For 16 crystals that contain nickel, the following table gives the maximum atomic spin moments as calculated with LDA in CP2K. Before these calculations, the crystal structures are relaxed with PBE. Unlike the other values, the mean atomic mass follows from the formula and requires no calculation.

```
crystal       structure  max. spin moment of an atom (μB)  mean atomic mass (u)
NiCuO2           P4/mmm                             0.000                 38.56
Sc2Ni2N3Cl3       P-6m2                             1.161                 35.57
FeCoNi2B4            Cm                             1.227                 34.43
NiO                R-3m                             1.257                 37.35
GaFeNi2N         P4/mmm                             2.088                 51.39
Fe7NiB4            Amm2                             2.216                 41.07
Fe5Ni3B4             Pm                             2.220                 41.55
MnAl2Ni          P4/mmm                             2.441                 41.90
Mn2Al4NiAg         Pmmm                             2.540                 48.05
MnNiP              Pnma                             2.556                 48.20
Mn2Al4NiHg         Pmmm                             2.769                 59.64
Mn2Al4GaNi         Pmmm                             2.779                 43.28
FeNi2            I4/mmm                             2.784                 57.74
FeCo2Ni          P4/mmm                             2.795                 58.10
FeNi3        Cu3Au type                             3.041                 57.98
MnAlInNi           P4mm                             3.123                 63.86
```

The maximum atomic spin moment is largest for MnAlInNi, at 3.123 μB, and smallest for NiCuO2, at 0.000 μB. The mean atomic mass and the maximum atomic spin moment largely go together: a higher mean atomic mass usually comes with a larger maximum atomic spin moment. Compared with MnAl2Ni, GaFeNi2N has a higher mean atomic mass, 51.39 u against 41.90 u, but a maximum atomic spin moment that is smaller, 2.088 μB against 2.441 μB. Likewise, NiCuO2 has a higher mean atomic mass than FeCoNi2B4 (38.56 u versus 34.43 u) and still has a maximum atomic spin moment that is smaller, with 0.000 μB against 1.227 μB. The mean maximum atomic spin moment is 2.701 μB among the 6 crystals that contain manganese and 1.879 μB among the others.